Below are the gap between filled and empty levels and maximum atomic spin moment of 13 point defects in crystals that contain magnesium. None of these numbers are measured. They come from HSE06 calculations done in VASP.

```
crystal    crystal structure                                      defect  gap between filled and empty levels (eV)  max. spin moment of an atom (μB)
MgTe                     R3m                  In-doped, cell of 42 atoms                                     0.469                             0.249
MgO                rock salt                  Ga-doped, cell of 32 atoms                                     0.509                             0.426
MgGeN2                Pna2_1                  Bi-doped, cell of 32 atoms                                     0.980                             0.220
Mg2PN3                Cmc2_1                  Se-doped, cell of 36 atoms                                     1.088                             0.159
MgSiN2                Pna2_1                                    12.5% Se                                     1.131                             0.124
Mg3BN3              P6_3/mmc                  Ge-doped, cell of 56 atoms                                     1.175                             0.254
MgMoO4                  C2/m                  Ta-doped, cell of 24 atoms                                     1.410                             0.398
MgSiO3                  C2/c                  Bi-doped, cell of 40 atoms                                     1.596                             0.228
La2MgHfO6             P2_1/c                                     8.33% N                                     2.140                             0.541
Mg2V2O7                 C2/m   O vacancy (4-fold site), cell of 32 atoms                                     2.408                             0.940
MgSe             zinc blende  close pair of Mn dopants, cell of 54 atoms                                     3.182                             4.499
MgF2                  rutile                                     12.5% O                                     4.073                             0.749
BaMgF4                Cmc2_1                  Cu-doped, cell of 24 atoms                                     4.888                             0.832
```

Crystals with a larger maximum atomic spin moment tend to have a larger gap between filled and empty levels as well, though this is a tendency rather than a strict rule. In-doped MgTe and MgSiN2 with 12.5% Se are a case where the trend breaks. Although In-doped MgTe has the larger maximum atomic spin moment, at 0.249 μB versus 0.124 μB, its gap between filled and empty levels is smaller, at 0.469 eV versus 1.131 eV. Likewise, Ga-doped MgO has a larger maximum atomic spin moment than Bi-doped MgSiO3 (0.426 μB and 0.228 μB), while the gap between filled and empty levels of Ga-doped MgO, 0.509 eV, is smaller than the 1.596 eV found for Bi-doped MgSiO3.